# Band gaps of crystals of three elements

In this section I turn to 15 crystals of three elements. Their band gaps, as listed below, come from calculations with HSEsol that I carried out in VASP. The atomic positions and cell shapes are those obtained by an earlier relaxation with PBE+D3(BJ). Note that only the mean atomic mass is not calculated here: it is determined by the formula.

| crystal | structure | band gap (eV) | mean atomic mass (u) |
|---|---|---|---|
| B2PN | Amm2 | 0.900 | 16.65 |
| B4AsN3 | P-6m2 | 0.408 | 20.02 |
| Al2CO | R3m | 0.286 | 20.49 |
| AlBP2 | P-6m2 | 0.600 | 24.93 |
| MgI2O6 | P3 | 4.115 | 41.57 |
| P2Te2O | P4/nmm | 0.000 | 66.63 |
| ZrSeS | P3m1 | 1.054 | 67.42 |
| CdHgCl4 | C2/m | 3.500 | 75.80 |
| Fe2AsI | P4mm | 0.000 | 78.38 |
| BiSbS3 | Cm | 0.744 | 85.38 |
| Hf3Se2S4 | P-3m1 | 0.720 | 91.29 |
| Y2Te2S | R-3m | 0.643 | 93.01 |
| WMoSe4 | Pmmn | 1.258 | 99.28 |
| MoTeSe | P6_3mc | 0.944 | 100.84 |
| SiPbSb2 | R3m | 0.000 | 119.70 |

Between mean atomic mass and band gap the table shows no evident connection.